We calculated the electron affinity and mean nearest-neighbour distance of 7 films that contain oxygen. The method was r2SCAN. The program was VASP 6.6.1. The results are collected in the table below.

```
crystal        crystal structure    film  electron affinity (eV)  mean nearest-neighbour distance (Å)
BaSrO2(11-20)              P-6m2   5.5 Å                    1.06                                2.406
HfO2(110)               I4_1/amd   5.6 Å                    2.53                                1.947
ZnCdO2(11-20)                R3m   3.4 Å                    3.71                                1.902
CaWO4(101)                I4_1/a   4.7 Å                    2.13                                1.862
HfMoO5(010)                   Cm   3.8 Å                    4.25                                1.851
MnSeO3(100)                 Pnma  12.0 Å                    3.84                                1.809
SiO2(110)                 C222_1   8.8 Å                    3.96                                1.591
```

A pattern appears when we sort by electron affinity. As the electron affinity becomes larger, the mean nearest-neighbour distance mostly becomes smaller. Some crystals may break the pattern. Be careful with this trend. For HfO2(110), the electron affinity is 2.53 eV and the mean nearest-neighbour distance is 1.947 Å. For CaWO4(101), the electron affinity is 2.13 eV and the mean nearest-neighbour distance is 1.862 Å. Here the larger electron affinity comes with a mean nearest-neighbour distance that is larger. Let us start with the electron affinity. HfMoO5(010) has the largest electron affinity in the table, at 4.25 eV. BaSrO2(11-20) has the smallest, at 1.06 eV.